# Summary of Young's modulus and longitudinal speed of sound for crystals that contain hydrogen

Below are the Young's modulus and longitudinal speed of sound of 12 crystals that contain hydrogen, as calculated using MACE-MPA-0 in MACE.

```
crystal              Young's modulus (GPa)  longitudinal speed of sound (km/s)
K2Na2HCl3 (I4/mmm)                    25.8                                 4.1
TaCrH (Amm2)                         215.3                                 5.0
Li4H3IO3 (P2_1/m)                     21.0                                 3.7
TbH2 (fluorite)                      144.7                                 4.8
NbH2 (fluorite)                      159.1                                 6.8
MgZnH4Se2O10 (P-1)                    62.0                                 4.9
CaMgH4 (P2_1/m)                       58.2                                 6.4
ZrFeH2 (Cmmm)                        140.9                                 5.9
Ca2MgNi3H9 (P-3m1)                   129.5                                 6.5
BaH2 (Pnma)                           43.7                                 3.7
Zr2HO3 (Pn-3m)                       194.9                                 7.4
BaLiPdH3 (P6_3/mmc)                   41.8                                 3.7
```

The Young's modulus ranges from 21.0 GPa for Li4H3IO3 to 215.3 GPa for TaCrH. A higher longitudinal speed of sound tends to go with a higher Young's modulus, although not in every case. Compare CaMgH4 with TbH2: longitudinal speed of sound 6.4 km/s against 4.8 km/s, Young's modulus 58.2 GPa against 144.7 GPa. Here the higher longitudinal speed of sound comes with a lower Young's modulus, contrary to the tendency. Another departure from the trend is seen with Ca2MgNi3H9 and TaCrH. The longitudinal speed of sound of Ca2MgNi3H9 is higher than that of TaCrH (6.5 km/s against 5.0 km/s), but the Young's modulus of Ca2MgNi3H9 is lower, at 129.5 GPa compared with 215.3 GPa.